**Calculated density of states near the Fermi level and defect formation energy for point defects in crystals that contain arsenic**

Below you will find density of states near the Fermi level and defect formation energy of 13 point defects in crystals that contain arsenic. The numbers come from r2SCAN calculations run in VASP.

| crystal | crystal structure | defect | DOS within 0.4 eV of the Fermi level (states/eV per atom) | defect formation energy (eV) |
|---|---|---|---|---|
| ThSc3As4 | Pm-3m | Sc vacancy, cell of 31 atoms | 0.17 | 3.9 |
| GaB2As3 | P3m1 | B-on-As antisite (site 5 of 6), cell of 36 atoms | 0.12 | 2.2 |
| Sc5As4Se | I4/m | Sc vacancy (next to 4 As and 2 Se), cell of 29 atoms | 0.14 | 3.7 |
| Al3GaIn2As6 | C2/m | Al vacancy (site 2 of 2), cell of 35 atoms | 0.21 | 0.9 |
| BaPd2As2 | P4/mmm | H interstitial, cell of 31 atoms | 0.31 | 0.1 |
| Mo5As4 | I4/m | Mo vacancy (12-fold site), cell of 26 atoms | 0.54 | 2.2 |
| In7Sb2As5 | Immm | In vacancy (site 2 of 4), cell of 27 atoms | 0.54 | 1.8 |
| ScAs | rock salt | Sc vacancy, cell of 31 atoms | 0.22 | 5.8 |
| In3AsPN | P3m1 | As vacancy, cell of 23 atoms | 0.14 | 1.7 |
| Y8SbAs3Te4 | R-3m | Y interstitial, cell of 33 atoms | 0.45 | 4.8 |
| Ga2AsN | Cm | N vacancy (site 1 of 4), cell of 31 atoms | 0.10 | 2.1 |
| Ti4As3 | I-43d | As-on-Ti antisite, cell of 28 atoms | 0.68 | 0.9 |
| AlBSbAs | R3m | Al-on-B antisite, cell of 28 atoms | 0.12 | -2.6 |

The highest defect formation energy in the table belongs to the Sc vacancy in ScAs, at 5.8 eV, and the lowest to the Al-on-B antisite in AlBSbAs, at -2.6 eV. Knowing the defect formation energy of a crystal here tells you little about its density of states near the Fermi level. For defect formation energy, the mean is 4.5 eV across the 3 crystals that contain scandium and 1.4 eV across the others. The defects are neutral, and their energies are for atoms exchanged with the pure elements.